This table collects calculated density and volume per atom for 7 crystals that contain osmium, obtained with WC in GPAW 26.7.0.

| crystal | structure | density (g/cm³) | volume per atom (Å³) |
|---|---|---|---|
| OsRe3 | Pm-3n | 21.181 | 14.677 |
| OsMo3 | Pm-3n | 13.098 | 15.152 |
| Nb3Os | Pm-3n | 11.654 | 16.704 |
| HfOs | CsCl type | 18.144 | 16.872 |
| OsAs2 | Pnnm | 11.128 | 16.916 |
| OsTeSe | Pmn2_1 | 10.726 | 20.477 |
| OsPbAsP | P3m1 | 8.831 | 23.662 |

The largest volume per atom in the table belongs to OsPbAsP (23.662 Å³), the smallest to OsRe3 (14.677 Å³). Where the volume per atom is larger, the density is usually lower. Compare HfOs and OsMo3: the volume per atom is 16.872 Å³ for HfOs and 15.152 Å³ for OsMo3, yet the density of HfOs, 18.144 g/cm³, is higher than that of OsMo3, 13.098 g/cm³. The higher density of HfOs compared with OsMo3 comes from its mean atomic mass, 184 u against 120 u. Its volume per atom is larger, but in the ratio of mean atomic mass to volume per atom the mass difference dominates. Nb3Os and HfOs have nearly the same volume per atom, 16.704 Å³ and 16.872 Å³, but clearly different density: 11.654 g/cm³ against 18.144 g/cm³.